**Computed band gaps of crystals that contain arsenic**

The table lists the band gaps of 19 crystals that contain arsenic, calculated with HISS+SOC in the unnamed code. The calculations start from structures already relaxed with r2SCAN. The formula alone fixes the mean atomic mass, so it is not a calculated result.

```
crystal             mean atomic mass (u)  band gap (eV)
Al5Sb2As3 (Imm2)                   60.32           1.56
Ga3B2As5 (R3m)                     60.54           0.94
Al7Sb3As4 (R3m)                    60.99           1.27
Al2SbAs (Pmn2_1)                   62.66           1.63
Ga2InAs2P (P3m1)                   72.51           1.06
AlGa3InAs5 (R3m)                   72.56           1.10
Ga5SbAs3P (R3m)                    72.61           0.56
In2AsN (P3m1)                      79.64           0.00
Ga3In2As5 (I-4m2)                  81.34           0.96
Ga5Sb2As3 (Imm2)                   81.69           0.90
Ga7Sb3As4 (R3m)                    82.36           0.15
In2AsP (P3m1)                      83.88           1.04
Ga2SbAs (Pmn2_1)                   84.03           0.90
GaIn3As4 (Pmm2)                    89.23           0.69
InAs (zinc blende)                 94.87           0.57
In2AgAsSe2 (I-4m2)                 95.06           0.80
In5Sb2As3 (Imm2)                  104.24           0.15
In2SbAs (Pmn2_1)                  106.58           0.17
BaHfAs2 (R-3m)                    116.42           0.00
```

In most pairs of crystals, the one with the larger band gap has the lower mean atomic mass. Compare In2AgAsSe2 with In2AsN: In2AgAsSe2 has the larger band gap (0.80 eV versus 0.00 eV) but the higher mean atomic mass (95.06 u versus 79.64 u).

A further counterexample comes from In2AsP and Ga5SbAs3P. The band gap of In2AsP (1.04 eV) exceeds that of Ga5SbAs3P (0.56 eV), yet In2AsP has a mean atomic mass of 83.88 u, which is higher than the 72.61 u of Ga5SbAs3P. Al2SbAs 1.63 eV, Ga2SbAs 0.90 eV, In2SbAs 0.17 eV: each step moves one element down its group, and each step lowers the band gap. Of the crystals, 4 contain aluminium. Their mean band gap is 1.39 eV, compared with 0.59 eV for the rest.